VASP 6.6.1 calculations with PBE give the volume per atom and density listed here for 12 crystals of space group Pm-3m that contain thallium. Unlike the other columns, mean atomic mass needs no calculation beyond the formula.

```
crystal  volume per atom (Å³)  density (g/cm³)  mean atomic mass (u)
Zn6Tl                    32.1             4.41                    85
Mg4TlF3                  17.7             4.21                    45
Be6Tl                    18.6             3.30                    37
Al7Tl                    21.5             3.80                    49
BaTl3B                   29.0             8.71                   152
Zn4Tl                    22.4             6.91                    93
Sr2Tl3                   46.3             5.65                   158
TlRh4                    23.3             8.79                   123
Tl3Te2                   44.1             6.54                   174
Mg3TlF                   19.5             5.04                    59
Tl                       34.3             9.89                   204
Tl3BiO4                  17.3            10.63                   111
```

The volume per atom is largest for Sr2Tl3, at 46.3 Å³, and smallest for Tl3BiO4, at 17.3 Å³. Where the mean atomic mass is higher, the volume per atom is usually larger too. Compare Tl3BiO4 and Al7Tl: the mean atomic mass is higher for Tl3BiO4 (111 u, against 49 u), but the volume per atom is smaller (17.3 Å³, against 21.5 Å³).

Volumes from PBE tend to be slightly larger than measured ones. Densities are therefore slightly too low.